This table gives calculated values of the band gap, density and Poisson's ratio for 11 crystals that contain iodine. The calculations used rev-vdW-DF2 as implemented in VASP.

| crystal | band gap (eV) | density (g/cm³) | Poisson's ratio |
|---|---|---|---|
| CoI2 (CdI2 type) | 0.000 | 6.5 | 0.302 |
| Ag2PbSbI (P3m1) | 0.382 | 7.4 | 0.407 |
| InI (Cmcm) | 1.242 | 5.4 | 0.265 |
| TlI (CsCl type) | 1.576 | 7.4 | 0.299 |
| MgZn3I8 (P-3m1) | 1.847 | 5.3 | 0.289 |
| TlI (rock salt) | 1.957 | 6.5 | 0.323 |
| TlI (Cmcm) | 1.987 | 7.1 | 0.305 |
| Mg3ZnI8 (P-3m1) | 2.102 | 4.7 | 0.266 |
| MgI2 (CdI2 type) | 3.408 | 4.5 | 0.256 |
| Mg3I5Cl (P31m) | 3.542 | 4.2 | 0.262 |
| Mg3ICl5 (P31m) | 4.542 | 2.8 | 0.267 |

As a rule, the crystals with the higher density are also those whose Poisson's ratio is higher. The trend does not hold everywhere. Compared with TlI (rock salt), TlI (CsCl type) has a higher density (7.4 g/cm³ against 6.5 g/cm³), but its Poisson's ratio is lower (0.299 against 0.323). The Poisson's ratio ranges from 0.256 for MgI2 to 0.407 for Ag2PbSbI. A mean Poisson's ratio of 0.268 is found for the 5 crystals that contain magnesium, against 0.317 for all other entries.